This table reports calculated minimum direct gaps for 18 crystals that contain arsenic. The calculations used PBE0 in VASP 6.6.1. Before these calculations, all structures were relaxed with PBE. Mean atomic masses were determined from the formulas and are not computed results.

| crystal | structure | mean atomic mass (u) | minimum direct gap (eV) |
|---|---|---|---|
| B2SbAs | P3m1 | 55 | 2.5 |
| K5Sr2As3 | I4/mmm | 60 | 1.4 |
| In2SbAs | P-4m2 | 107 | 0.7 |
| Al3AsP2 | I-4m2 | 36 | 3.3 |
| In3As2P | I-4m2 | 88 | 0.9 |
| AlGa4SbAs4 | Imm2 | 73 | 1.4 |
| AlBBiAs | P3m1 | 80 | 1.2 |
| Ga2AsP | P3m1 | 61 | 2.2 |
| AlBSbAs | P3m1 | 59 | 2.2 |
| Al3In2Sb4As | Imm2 | 87 | 1.6 |
| Al3Ga2Sb4As | Imm2 | 78 | 1.7 |
| ZnSnAs2 | P-4m2 | 83 | 1.0 |
| KAsF6 | R-3 | 29 | 8.0 |
| Al2SbAs | P3m1 | 63 | 1.6 |
| Al2AsP | P-4m2 | 40 | 2.9 |
| Al4SbAs3 | P-43m | 57 | 2.1 |
| AlGaIn2As4 | Fmm2 | 78 | 1.6 |
| Al2AsP | P3m1 | 40 | 3.3 |

For the majority of entries, a higher mean atomic mass is accompanied by a smaller minimum direct gap. Al3Ga2Sb4As and K5Sr2As3 run counter to this trend. The mean atomic mass is 78 u for Al3Ga2Sb4As and 60 u for K5Sr2As3, whereas the minimum direct gap is 1.7 eV and 1.4 eV, so that the minimum direct gap of Al3Ga2Sb4As is larger despite its higher mean atomic mass. With 8.0 eV, KAsF6 shows the largest minimum direct gap of the crystals listed, whereas In2SbAs shows the smallest minimum direct gap, 0.7 eV.